For 7 crystals with the fluorite structure, the elastic constant C44, elastic constant C11, minimum optical phonon frequency and lattice parameter a were calculated with PBE in CP2K 2026.2. The results are listed in the table below.

```
crystal  C44 (GPa)  C11 (GPa)  min. optical phonon at Γ (cm⁻¹)  a (Å)
TiAl2          6.8         81                           232.17  6.210
NiCu2         11.1        118                           174.14  5.502
PtSn2         21.0        131                           119.93  6.590
SrH2          25.5         71                           597.72  5.879
CaH2          29.1         93                           598.35  5.373
CeO2          44.8        324                           285.83  5.478
LuH2          78.0        153                           957.85  5.013
```

Of the crystals listed, LuH2 has the highest minimum optical phonon frequency, 957.85 cm⁻¹, and PtSn2 has the lowest, 119.93 cm⁻¹. With some exceptions, the crystals with larger lattice parameters a are those with lower minimum optical phonon frequencies. TiAl2 and NiCu2 run against this tendency. Although the lattice parameter a of TiAl2 is larger, 6.210 Å as against 5.502 Å, its minimum optical phonon frequency (232.17 cm⁻¹) is higher than that of NiCu2 (174.14 cm⁻¹). Among the 3 crystals that contain hydrogen, the minimum optical phonon frequency averages 717.97 cm⁻¹, and among the others it averages 203.02 cm⁻¹.